### Crystals of space group Pm that contain sulfur compared by effective hole mass and band gap

For 6 crystals of space group Pm that contain sulfur, the effective hole mass and band gap given here were calculated with rSCAN, using GPAW. All structures used here were previously relaxed with rev-vdW-DF2. The mean atomic mass in the table is not a result of the calculations but follows directly from the chemical formula.

| crystal | hole mass (mₑ) | band gap (eV) | mean atomic mass (u) |
|---|---|---|---|
| Ge4Te2SeS | 0.203 | 0.41 | 82 |
| Ge6Sn2Se5S3 | 0.342 | 0.93 | 73 |
| Ge4TeSe2S | 0.451 | 0.73 | 76 |
| Ge3SnS4 | 0.452 | 1.11 | 58 |
| Ge4TeSeS2 | 0.517 | 0.74 | 70 |
| Ge4Se3S | 0.561 | 0.96 | 70 |

In general, a higher mean atomic mass goes together with a smaller effective hole mass in this set, although the relation is not strict. An exception is Ge4Se3S compared with Ge3SnS4: its mean atomic mass is higher, 70 u against 58 u, yet its effective hole mass, 0.561 mₑ, is larger than the 0.452 mₑ of Ge3SnS4. Of all entries, the effective hole mass is largest for Ge4Se3S and smallest for Ge4Te2SeS, the values being 0.561 mₑ and 0.203 mₑ respectively.